## Calculated ionisation energy, minimum direct gap and electron affinity of films that contain silver

Below, 8 films that contain silver are compared by their ionisation energy, minimum direct gap and electron affinity. Every entry is a calculated result, obtained with LAK in VASP. Each crystal structure had first been relaxed using PBE.

| crystal | crystal structure | film | ionisation energy (eV) | minimum direct gap (eV) | electron affinity (eV) |
|---|---|---|---|---|---|
| CuAgS(010) | Cmcm | 6.8 Å | 5.035 | 1.56 | 4.05 |
| NaAgCl2(110) | – | 8 Å, Ag at the surface | 6.926 | 3.03 | 4.16 |
| Li4AgCl5(100) | I4/mmm | 7.5 Å | 6.628 | 3.72 | 2.91 |
| InAgSe2(110) | I-42d | 10.9 Å | 5.907 | 1.40 | 4.51 |
| Ag2SO4(001) | Fddd | 9.2 Å | 6.718 | 1.87 | 4.84 |
| Ag2CO3(001) | P2_1/m | 5.0 Å | 6.079 | 2.14 | 4.26 |
| K2TaAgS4(010) | Fddd | 10.1 Å | 5.315 | 2.08 | 3.24 |
| Ag2O(111) | Pn-3m | 8.3 Å | 5.292 | 0.74 | 4.55 |

The ionisation energy ranges from 5.035 eV for CuAgS(010) to 6.926 eV for NaAgCl2(110). Where the ionisation energy is higher, the minimum direct gap is mostly larger too. The tendency does not hold for Ag2SO4(001) and Ag2CO3(001). Of the two, Ag2SO4(001) has the higher ionisation energy, at 6.718 eV compared with 6.079 eV. Its minimum direct gap, however, is smaller: 1.87 eV compared with 2.14 eV. K2TaAgS4(010) and Ag2O(111) have nearly the same ionisation energy, at 5.315 eV and 5.292 eV. Their minimum direct gaps, however, differ clearly: 2.08 eV and 0.74 eV.